Crystals of three elements and their density of states near the Fermi level and Fermi velocity

For 15 crystals of three elements we ran PBE calculations in CP2K. The table shows the resulting density of states near the Fermi level and Fermi velocity.

| crystal | structure | DOS within 0.2 eV of the Fermi level (states/eV per atom) | mean Fermi velocity (×10⁵ m/s) |
|---|---|---|---|
| Nb2GeC | R-3m | 0.620 | 5.140 |
| MgRhAs2 | R3m | 0.576 | 4.596 |
| VMoC2 | P4/mmm | 0.576 | 5.233 |
| VWN2 | Imm2 | 0.528 | 3.832 |
| Ga2FeAg | Amm2 | 0.515 | 3.860 |
| Sc2SiGe | Amm2 | 0.513 | 4.374 |
| HfAlCu2 | P4mm | 0.498 | 4.753 |
| ZrHfSi2 | Pmmm | 0.467 | 4.032 |
| PdPtSi | I-4m2 | 0.453 | 6.534 |
| GaAuSe2 | C2/m | 0.435 | 6.432 |
| CoSnN2 | P3m1 | 0.421 | 3.205 |
| Li2AgSn | Heusler | 0.291 | 10.747 |
| InCuAg | P3m1 | 0.274 | 10.870 |
| TaNbN2 | P3m1 | 0.247 | 3.506 |
| Cd2AsCl | R-3m | 0.206 | 5.615 |

The Fermi velocity ranges from 3.205 ×10⁵ m/s for CoSnN2 up to 10.870 ×10⁵ m/s for InCuAg. We do not see any clear link between density of states near the Fermi level and Fermi velocity for these crystals. Crystals that contain silver (3 of them) have a mean Fermi velocity of 8.492 ×10⁵ m/s, whereas the other crystals average 4.771 ×10⁵ m/s.